Band gap, density and volume per atom of crystals that contain oxygen

For 9 crystals that contain oxygen we have calculated the band gap, density and volume per atom with LDA, and the runs were done in SIESTA. The results are tabulated below. Unlike the other columns, the mean atomic mass is not a computed quantity but follows from the formula.

| crystal | structure | band gap (eV) | density (g/cm³) | mean atomic mass (u) | volume per atom (Å³) |
|---|---|---|---|---|---|
| ScAl3O6 | R3 | 5.134 | 4.100 | 22.19 | 9.0 |
| BaSrZrNbO6 | P4mm | 0.000 | 6.196 | 50.51 | 13.5 |
| BaSrHf2O6 | P4/mmm | 3.545 | 8.245 | 67.79 | 13.7 |
| SrFeCO2 | P4/mmm | 0.000 | 5.631 | 37.49 | 11.1 |
| SrHfO3 | cubic perovskite | 3.626 | 7.782 | 62.82 | 13.4 |
| SrBiNO2 | I4/mcm | 0.000 | 7.706 | 68.52 | 14.8 |
| Sr2TaInO6 | Fm-3m | 4.355 | 7.101 | 56.70 | 13.3 |
| TiO2 | P4_2/nmc | 2.312 | 4.740 | 26.62 | 9.3 |
| HfO | rock salt | 0.000 | 14.386 | 97.24 | 11.2 |

The volume per atom is largest for SrBiNO2 (14.8 Å³) and smallest for ScAl3O6 (9.0 Å³). There is a general tendency in the table for a higher mean atomic mass to go with a larger volume per atom, although it does not hold for every pair.

HfO goes against this: its mean atomic mass is higher than that of BaSrZrNbO6 (97.24 u against 50.51 u), yet its volume per atom is smaller (11.2 Å³ against 13.5 Å³). The 6 crystals that contain strontium have a mean volume per atom of 13.3 Å³, against 9.8 Å³ for the others.